On the band gap, electron affinity and ionisation energy of films with (100) faces

Calculations with VASP 6.6.1 at the r2SCAN+D3(BJ) level furnish the band gap, electron affinity and ionisation energy of the 13 films with (100) faces collected in the following table. The geometries used here are those obtained from an earlier relaxation with PBE.

```json
[
  {"crystal": "BaCdSbF(100)", "crystal structure": "P4/nmm", "film": "7.0 Å", "band gap (eV)": 0.6, "electron affinity (eV)": 2.7, "ionisation energy (eV)": 3.35},
  {"crystal": "CuSbS2(100)", "crystal structure": "Pnma", "film": "9.2 Å", "band gap (eV)": 0.4, "electron affinity (eV)": 4.2, "ionisation energy (eV)": 4.65},
  {"crystal": "In3SbP2(100)", "crystal structure": "I-4m2", "film": "8.8 Å", "band gap (eV)": 0.9, "electron affinity (eV)": 4.0, "ionisation energy (eV)": 4.93},
  {"crystal": "In2AsP(100)", "crystal structure": "Pmn2_1", "film": "8.6 Å", "band gap (eV)": 1.3, "electron affinity (eV)": 4.0, "ionisation energy (eV)": 5.31},
  {"crystal": "Al2GaAs2N(100)", "crystal structure": "Imm2", "film": "5.7 Å", "band gap (eV)": 0.9, "electron affinity (eV)": 4.5, "ionisation energy (eV)": 5.42},
  {"crystal": "CdHg4Se5(100)", "crystal structure": "I-4m2", "film": "6.6 Å", "band gap (eV)": 0.9, "electron affinity (eV)": 4.6, "ionisation energy (eV)": 5.57},
  {"crystal": "Al3AsP2(100)", "crystal structure": "I-4m2", "film": "5.9 Å", "band gap (eV)": 0.6, "electron affinity (eV)": 5.1, "ionisation energy (eV)": 5.72},
  {"crystal": "ZnCd2S3(100)", "crystal structure": "I-4m2", "film": "8.1 Å", "band gap (eV)": 2.2, "electron affinity (eV)": 4.0, "ionisation energy (eV)": 6.23},
  {"crystal": "MgH2(100)", "crystal structure": "rutile", "film": "6.8 Å", "band gap (eV)": 3.8, "electron affinity (eV)": 2.5, "ionisation energy (eV)": 6.27},
  {"crystal": "In2SeS2(100)", "crystal structure": "C2", "film": "4.9 Å", "band gap (eV)": 1.1, "electron affinity (eV)": 5.2, "ionisation energy (eV)": 6.28},
  {"crystal": "CdSO4(100)", "crystal structure": "Pmn2_1", "film": "13.2 Å", "band gap (eV)": 3.4, "electron affinity (eV)": 4.6, "ionisation energy (eV)": 8.01},
  {"crystal": "SnSiO4(100)", "crystal structure": "I-4", "film": "8.0 Å", "band gap (eV)": 3.6, "electron affinity (eV)": 5.2, "ionisation energy (eV)": 8.82},
  {"crystal": "SiO2(100)", "crystal structure": "rutile", "film": "12.7 Å", "band gap (eV)": 5.3, "electron affinity (eV)": 3.7, "ionisation energy (eV)": 9.04}
]
```

The ionisation energy ranges from 3.35 eV for BaCdSbF(100) to 9.04 eV for SiO2(100). Taken as a whole, the table shows the ionisation energy increasing with the band gap, albeit not in every case. Compare In2AsP(100) with Al3AsP2(100): the band gap is larger for In2AsP(100) (1.3 eV, against 0.6 eV), whereas the ionisation energy is lower (5.31 eV, against 5.72 eV). The 3 crystals that contain oxygen have a mean ionisation energy of 8.62 eV, the remainder one of 5.37 eV.